# Crystals that contain oxygen: band gap, mean nearest-neighbour distance and density

For 11 crystals that contain oxygen, the table gives the band gap, mean nearest-neighbour distance and density as calculated with PBE+D3(BJ) in VASP 6.6.1.

| crystal | band gap (eV) | mean nearest-neighbour distance (Å) | density (g/cm³) |
|---|---|---|---|
| BNO2 (Pmm2) | 0.36 | 1.44 | 2.667 |
| MgHgO10 (C2/m) | 0.00 | 1.52 | 4.035 |
| ZnBe5O6 (Cm) | 4.14 | 1.66 | 3.739 |
| MgSiO3 (C2/c) | 4.69 | 1.70 | 3.080 |
| Sb2CO5 (Imm2) | 1.08 | 1.73 | 5.342 |
| ReSnTeO8 (P3m1) | 0.00 | 1.82 | 4.879 |
| NbSbO4 (Pmn2_1) | 2.59 | 1.92 | 5.049 |
| CdCuSnO3 (P4mm) | 0.00 | 2.10 | 6.931 |
| Zn2Cd3Sn3O8 (P4mm) | 0.00 | 2.17 | 6.147 |
| Cd3Sn5O8 (Imm2) | 0.26 | 2.21 | 6.390 |
| HgBiO2 (R-3m) | 0.00 | 2.31 | 9.332 |

- The largest mean nearest-neighbour distance belongs to HgBiO2 (2.31 Å), the smallest mean nearest-neighbour distance to BNO2 (1.44 Å).
- A larger mean nearest-neighbour distance generally goes with a higher density.
- An exception: MgSiO3, with a larger mean nearest-neighbour distance than MgHgO10 (1.70 Å against 1.52 Å), has a density of 3.080 g/cm³, which is lower than the 4.035 g/cm³ of MgHgO10.

As a rule, PBE+D3(BJ) underestimates band gaps relative to measurement.